**Calculated density of states near the Fermi level and defect formation energy of point defects in crystals that contain magnesium**

The following table holds calculated values of the density of states near the Fermi level and defect formation energy for 17 point defects in crystals that contain magnesium. The calculations were done with PBEsol in GPAW.

```
crystal     crystal structure                                                 defect  DOS within 0.4 eV of the Fermi level (states/eV per atom)  defect formation energy (eV)
MgSc                     R-3m                           Mg vacancy, cell of 31 atoms                                                       1.17                           1.7
Mg6SnAs                  Amm2  Mg vacancy (next to 2 As and 10 Mg), cell of 31 atoms                                                       0.36                           0.2
MgCu4Sn                 F-43m                           Mg vacancy, cell of 23 atoms                                                       0.33                           1.8
YMg2                 P6_3/mmc                     Mg-on-Y antisite, cell of 36 atoms                                                       1.01                           0.3
MgAlMo4                  C2/m                    Al-on-Mg antisite, cell of 36 atoms                                                       0.76                          -1.4
Mg2MnB6                  C2/m                           Mg vacancy, cell of 26 atoms                                                       0.36                           2.2
Mg5TeS4                  R-3m                      Cu interstitial, cell of 31 atoms                                                       0.10                           1.8
Li7Mg                   P-6m2             Li vacancy (site 3 of 3), cell of 47 atoms                                                       0.46                           0.7
MgZn2             cubic Laves                           Zn vacancy, cell of 23 atoms                                                       0.28                           0.4
MgZn                 P6_3/mmc                           Zn vacancy, cell of 35 atoms                                                       0.31                           0.4
Na4MgAu                  I422                           Au vacancy, cell of 23 atoms                                                       0.41                           1.3
MgIn2                    C2/m                    Mg-on-In antisite, cell of 27 atoms                                                       0.41                           0.2
Mg6AgAu                P4/mmm                    Mg-on-Au antisite, cell of 32 atoms                                                       0.36                           1.8
CaMgSi2Ge2                R3m      Ge-on-Si antisite (site 1 of 2), cell of 24 atoms                                                       0.22                          -0.1
Li11Mg                  P-6m2             Li vacancy (site 2 of 6), cell of 47 atoms                                                       0.46                           0.5
Mg2AgPt                P4/mmm                           Pt vacancy, cell of 31 atoms                                                       0.33                           1.7
Mg2Hg                    Pnma                      Hg interstitial, cell of 25 atoms                                                       0.33                           2.2
```

Within this table, the defect formation energy gives no clear indication of the density of states near the Fermi level. All defects are neutral, and the energies given are for atoms exchanged with the pure elements.